Computed density and volume per atom of crystals with the wurtzite structure

The table below lists density and volume per atom for 9 crystals with the wurtzite structure. These are calculated values, obtained with TASK using GPAW 26.7.0. Unlike the other columns, the mean atomic mass does not depend on the calculations. It is given by the formula.

| crystal | density (g/cm³) | volume per atom (Å³) | mean atomic mass (u) |
|---|---|---|---|
| InAs | 5.206 | 30.26 | 94.9 |
| ZnO | 5.367 | 12.59 | 40.7 |
| GaN | 5.788 | 12.01 | 41.9 |
| SiC | 3.103 | 10.73 | 20.0 |
| CdS | 4.330 | 27.70 | 72.2 |
| ZnS | 3.822 | 21.17 | 48.7 |
| GaAs | 5.010 | 23.97 | 72.3 |
| AlN | 3.111 | 10.94 | 20.5 |
| GaP | 3.887 | 21.51 | 50.3 |

The volume per atom is largest for InAs, with 30.26 Å³, and smallest for SiC, with 10.73 Å³. If you compare mean atomic masses and volumes per atom, the crystals with the higher mean atomic masses mostly also have the larger volumes per atom.

The trend does not hold everywhere. GaN has a higher mean atomic mass than ZnO (41.9 u vs. 40.7 u), and still its volume per atom (12.01 Å³) is smaller than that of ZnO (12.59 Å³). Going down the group in the series GaN 12.01 Å³, GaP 21.51 Å³, GaAs 23.97 Å³, the volume per atom rises at every step.